Each row below is one of 10 crystals of space group P-43m that contain tellurium, with its elastic constant C44 and formation energy as calculated by GPAW 26.7.0 using PBEsol.

```
crystal     C44 (GPa)  formation energy (eV/atom)
BaLi3GaTe4          0                       -0.68
Li3NbTe4            1                       -0.59
SrLi3GaTe4          8                       -0.70
Li3GaPbTe4          8                       -0.47
Mg3Ag2Te4          14                       -0.53
CaLi3GaTe4         14                       -0.71
CdHg3Te4           20                       -0.22
ZnCd3Te4           23                       -0.38
Zn3CdTe4           28                       -0.39
Zn4Te3Se           34                       -0.45
```

On the whole, formation energy and elastic constant C44 rise together here: a higher formation energy usually comes with a higher elastic constant C44. An example that goes the other way: the formation energy of Li3NbTe4 (-0.59 eV/atom) is higher than that of CaLi3GaTe4 (-0.71 eV/atom), and still Li3NbTe4 has a lower elastic constant C44, 1 GPa compared with 14 GPa.